For 13 crystals of four elements, the minimum direct gap and effective hole mass were calculated with PBEsol, using SIESTA, and are collected in the table that follows. Before these calculations, the structures were relaxed with a different method, LDA. It should be kept in mind that the mean atomic mass follows from the formula alone and is not a computed result.

\begin{tabular}{lrrr}
\hline
crystal & minimum direct gap (eV) & hole mass (mₑ) & mean atomic mass (u) \\
\hline
YScTa2O8 (P2) & 4.20 & 1.8 & 52 \\
Lu2GaInO6 (P-3m1) & 1.22 & 0.6 & 63 \\
HfTiGeO6 (P3m1) & 1.59 & 0.9 & 44 \\
Na2Cu2TeSe (P4mm) & 0.38 & 0.2 & 63 \\
LaYAl2O6 (P-3m1) & 3.80 & 1.6 & 38 \\
HfGeSn2O8 (Cmm2) & 1.84 & 1.6 & 51 \\
TaAlSi2O8 (I-4m2) & 4.33 & 1.8 & 33 \\
SrCaPt3O8 (R3m) & 0.89 & 2.5 & 65 \\
Sc2GaInO6 (P-3m1) & 2.28 & 0.7 & 37 \\
ScTaSi2O8 (I-4m2) & 3.96 & 2.2 & 34 \\
TaNbB2O8 (I-4m2) & 3.04 & 1.8 & 35 \\
Al2GaInO6 (P-3m1) & 2.95 & 1.4 & 33 \\
CaPt3PbO8 (R3m) & 0.64 & 1.4 & 74 \\
\hline
\end{tabular}

A higher mean atomic mass is generally accompanied by a smaller minimum direct gap in this table. The tendency does not hold in every case. Compare YScTa2O8 and Sc2GaInO6: the former has the higher mean atomic mass (52 u against 37 u), but its minimum direct gap is larger (4.20 eV against 2.28 eV). The tendency also fails for LaYAl2O6 compared with Al2GaInO6. The mean atomic mass of LaYAl2O6 is higher, 38 u as opposed to 33 u, yet LaYAl2O6 has the larger minimum direct gap, 3.80 eV as against 2.95 eV. For the 4 crystals that contain tantalum, the mean minimum direct gap amounts to 3.88 eV, compared with 1.73 eV for the remainder of the table. A comparison of YScTa2O8 and HfGeSn2O8 is instructive. Their mean atomic masses nearly coincide, at 52 u and 51 u, while their minimum direct gaps are 4.20 eV and 1.84 eV.

Whether each of these crystals can be made is not settled by calculations of this kind. Some of them exist only on paper.